The table lists surface energy relative to the bulk and H2 and minimum direct gap for 7 films with (100) faces, calculated with PBE in VASP 6.6.1.

```
crystal,crystal structure,film,surface energy against bulk and H2 (J/m²),minimum direct gap (eV)
Ge3Sn2(100),C2/m,"12.5 Å, H-capped",0.4,0.21
Ge3Sn(100),Pmn2_1,"4.2 Å, H-capped",0.3,2.70
Si2Ge3Sn(100),I-4m2,"8.2 Å, H-capped",0.2,0.88
Si3Ge2Sn(100),Imm2,"4.1 Å, H-capped",0.2,1.52
Si2Sn(100),I-4m2,"8.3 Å, H-capped",0.2,0.82
SiSn(100),Pmm2,"14.9 Å, H-capped",0.2,0.68
Si3Sn(100),Pmma,"8.0 Å, H-capped",0.1,0.71
```

The minimum direct gap is largest for Ge3Sn(100) (2.70 eV) and smallest for Ge3Sn2(100) (0.21 eV). The data give no consistent trend of surface energy relative to the bulk and H2 with minimum direct gap.